Maximum atomic spin moment and maximum gap near the Fermi level for a set of point defects in crystals that contain aluminium

This file holds maximum atomic spin moment and maximum gap near the Fermi level for 12 point defects in crystals that contain aluminium. The values come from PBE+D3 calculations run in CP2K. Before these calculations, all structures had been relaxed with PBE.

| crystal | crystal structure | defect | max. spin moment of an atom (μB) | max. gap near the Fermi level (eV) |
|---|---|---|---|---|
| AlN | wurtzite | Al-on-N antisite, cell of 36 atoms | 1.05 | 1.70 |
| LiAlO2 | P4_12_12 | 6.25% N | 0.92 | 2.71 |
| Al2P3H3O9 | P6_3/m | Cl-doped, cell of 34 atoms | 0.57 | 2.61 |
| Al5AsP4 | R3m | Al vacancy (site 3 of 5), cell of 69 atoms | 0.56 | 1.12 |
| Al2S3 | P6_1 | Al vacancy (5-fold site), cell of 29 atoms | 0.53 | 1.33 |
| Al2TeSe | – | Bi-doped, sheet, cell of 48 atoms | 0.52 | 1.23 |
| AlAs | wurtzite | As interstitial, cell of 49 atoms | 0.29 | 0.90 |
| Al3As2P | Imm2 | As vacancy, cell of 29 atoms | 0.27 | 0.75 |
| Al2AsP | R3m | P vacancy, cell of 27 atoms | 0.23 | 0.92 |
| CaLaAlO4 | I4mm | Ca vacancy, cell of 34 atoms | 0.20 | 3.17 |
| AlBN2 | P-4m2 | Zn-doped, cell of 32 atoms | 0.18 | 2.98 |
| Al2O3 | R-3c | Zn-doped, cell of 40 atoms | 0.12 | 5.19 |

The maximum gap near the Fermi level is largest for Zn-doped Al2O3 and smallest for the As vacancy in Al3As2P. The values are 5.19 eV and 0.75 eV. In this table, the maximum gap near the Fermi level says little about the maximum atomic spin moment.